Calculations with PBE, run in VASP 6.6.1, supply the volumes per atom of the 17 crystals of space group P-4m2 in the table. We derive the mean atomic mass from the formula rather than from the calculations.

| crystal | volume per atom (Å³) | mean atomic mass (u) |
|---|---|---|
| Ti3GeO8 | 11.58 | 28.69 |
| LuNbN2F2 | 12.15 | 55.65 |
| Hf4SiGeSn2O16 | 12.37 | 54.50 |
| TiCo3Ir3Mo | 13.18 | 112.16 |
| Co2NiIrGe2 | 13.56 | 85.67 |
| MnCoCu3Pd3 | 13.59 | 77.97 |
| Hf4Ni3P8 | 14.93 | 75.86 |
| TiNbAl4CuRu | 15.23 | 51.66 |
| GePbC2 | 15.54 | 75.96 |
| LuZnTlC2 | 18.59 | 93.75 |
| Hf2SiGeSe2 | 18.66 | 102.61 |
| LiTlSnP2 | 27.51 | 78.40 |
| CdPbAs2 | 31.17 | 117.36 |
| KNaPbP2 | 33.05 | 66.25 |
| LiInSnSb2 | 34.43 | 96.80 |
| Ba3Mg2Bi3 | 40.12 | 135.94 |
| HgPbTe2 | 42.91 | 165.75 |

The volume per atom ranges from 11.58 Å³ for Ti3GeO8 to 42.91 Å³ for HgPbTe2. The volume per atom and the mean atomic mass mostly rise together in this table. One exception involves KNaPbP2 and TiCo3Ir3Mo. Although KNaPbP2 has the larger volume per atom, with 33.05 Å³ against 13.18 Å³, its mean atomic mass of 66.25 u is lower than that of TiCo3Ir3Mo, 112.16 u. A mean volume per atom of 30.67 Å³ characterizes the 4 crystals that contain lead, while the remaining crystals average 18.92 Å³.